### Tabulated longitudinal speed of sound and Poisson's ratio of crystals that contain iridium

This table collects the longitudinal speed of sound and Poisson's ratio of 11 crystals that contain iridium. Each value was calculated in GPAW with r2SCAN.

| crystal | structure | longitudinal speed of sound (km/s) | Poisson's ratio |
|---|---|---|---|
| CrIr | P4/mmm | 6.08 | 0.2531 |
| LiCoIrSi | F-43m | 5.99 | 0.2625 |
| NbIr3 | Cu3Au type | 5.76 | 0.2300 |
| TaIr3 | Cu3Au type | 5.47 | 0.2325 |
| LiIr2Si | Heusler | 5.47 | 0.2676 |
| AlIr | CsCl type | 5.38 | 0.3152 |
| HfTaIr6 | Fm-3m | 5.29 | 0.2436 |
| Al2Ir | antifluorite | 5.09 | 0.3656 |
| IrSi2 | fluorite | 5.04 | 0.4396 |
| ZnIr | CsCl type | 4.68 | 0.3232 |
| HfIr | P4/mmm | 4.22 | 0.3559 |

- The Poisson's ratio ranges from 0.2300 for NbIr3 to 0.4396 for IrSi2.
- A crystal with a higher longitudinal speed of sound usually has a lower Poisson's ratio, with some exceptions.
- LiCoIrSi and TaIr3 run against this tendency. LiCoIrSi has the higher longitudinal speed of sound of the two (5.99 km/s and 5.47 km/s), while its Poisson's ratio is higher (0.2625 and 0.2325).